Below are maximum gap near the Fermi level and change in volume per atom of 15 point defects in crystals that contain gallium. We calculated them with GPAW at the r2SCAN level.

| crystal | crystal structure | defect | max. gap near the Fermi level (eV) | change in volume (%) |
|---|---|---|---|---|
| GaAs | zinc blende | 12.5% Si | 0.83 | -0.29 |
| Al2GaAs3 | P3m1 | Si-doped, cell of 24 atoms | 1.39 | 0.02 |
| AlGa2InAs4 | Pm | Pb-doped, cell of 32 atoms | 0.40 | 2.95 |
| Al2GaAs2P | Pm | Ge-doped, cell of 24 atoms | 1.26 | 1.35 |
| Al2GaIn2Sb5 | Imm2 | 20% Sn | 0.34 | 0.40 |
| Al2Ga3As5 | R3m | Ge-doped, cell of 30 atoms | 0.75 | 1.04 |
| Al3GaIn2Sb6 | Cm | 16.7% Te | 0.60 | 2.35 |
| SrGaSiH | P3m1 | Ge-doped, cell of 36 atoms | 0.58 | -0.07 |
| Ga2Te5 | I4/m | Sn-doped, cell of 28 atoms | 0.63 | 1.33 |
| AlGa4As5 | I-4 | Be-doped, cell of 40 atoms | 1.39 | -1.42 |
| GaAlN2 | P3m1 | 25% O, +0.5% biaxial strain in the (0001) plane | 1.15 | 3.61 |
| Ga6SbAs5 | R3 | 10% Si | 0.38 | -0.30 |
| AlGa2Sb3 | Cm | 8.33% Te | 0.61 | 1.60 |
| GaAlAs2 | Cm | Se-doped, cell of 32 atoms | 1.49 | 0.85 |
| GaCuSe2 | I-42d | 25% Mg | 0.42 | 5.65 |

We see no clear pattern between maximum gap near the Fermi level and change in volume per atom in this set. Among the entries, 3 contain indium. Their maximum gap near the Fermi level averages 0.45 eV, while the other crystals average 0.91 eV. Se-doped GaAlAs2 has the largest maximum gap near the Fermi level here (1.49 eV). Al2GaIn2Sb5 with 20% Sn has the smallest (0.34 eV).